### Mean nearest-neighbour distance and minimum direct gap across films with (10-10) faces that contain tellurium

Here you will find 10 films with (10-10) faces that contain tellurium, each with its mean nearest-neighbour distance and minimum direct gap as calculated in Quantum ESPRESSO at the PBEsol level.

| crystal | crystal structure | film | mean nearest-neighbour distance (Å) | minimum direct gap (eV) |
|---|---|---|---|---|
| ZnTe(10-10) | P6_422 | 9.9 Å | 2.604 | 0.918 |
| Cd3Te2S(10-10) | – | 12 Å, S at the surface | 2.639 | 1.001 |
| Cd3TeSe2(10-10) | – | 11 Å, Te at the surface | 2.640 | 0.716 |
| MgZnCdTe3(10-10) | P6_3mc | 7.7 Å | 2.677 | 1.654 |
| Cd3Te2Se(10-10) | – | 12 Å, Se at the surface | 2.691 | 1.117 |
| HgTe(10-10) | wurtzite | 4.0 Å | 2.762 | 0.950 |
| CdTe(10-10) | wurtzite | 11.9 Å | 2.772 | 1.220 |
| Pb3Te2Se(10-10) | P-3m1 | 7.8 Å | 2.957 | 0.645 |
| Pb6Te5Se(10-10) | P-3m1 | 11.7 Å | 3.030 | 0.437 |
| NaLaTe2(10-10) | R-3m | 6.6 Å | 3.041 | 1.250 |

The mean nearest-neighbour distance and the minimum direct gap vary largely independently of each other across the table. MgZnCdTe3(10-10) and Cd3Te2Se(10-10) have nearly the same mean nearest-neighbour distance (2.677 Å and 2.691 Å) but clearly different minimum direct gaps (1.654 eV and 1.117 eV). On average, the minimum direct gap comes to 0.729 eV for the 4 crystals that contain selenium and to 1.165 eV for the remaining ones. Of all the crystals listed, MgZnCdTe3(10-10) comes out with the largest minimum direct gap (1.654 eV), while Pb6Te5Se(10-10) has the smallest (0.437 eV).